Calculations with the unnamed plane-wave code at the HSE06 level furnish the band gaps of the 8 crystals that contain germanium collected in the following table. Structural relaxation had been carried out in advance with PBE. The column giving the mean atomic mass is derived from the formula, not from the calculations.

| crystal | mean atomic mass (u) | band gap (eV) |
|---|---|---|
| Ge2SiN4 (R3m) | 32.8 | 3.114 |
| Ge2SnO6 (C2) | 40.0 | 4.261 |
| Zn3GeO4 (R3m) | 41.6 | 1.258 |
| GeSnF4 (C222_1) | 44.6 | 4.684 |
| HfCu2GeO4 (P-3m1) | 55.3 | 0.000 |
| GeSn4C3 (P-43m) | 72.9 | 0.000 |
| SiGeSn2 (P-4m2) | 84.5 | 0.262 |
| GeSb2Te2S2 (Imm2) | 90.8 | 0.000 |

A larger band gap tends to go with a lower mean atomic mass in this table. The tendency does not hold for GeSnF4 and Ge2SiN4. Although the band gap of GeSnF4 is larger (4.684 eV as against 3.114 eV), its mean atomic mass of 44.6 u is higher than the 32.8 u of Ge2SiN4.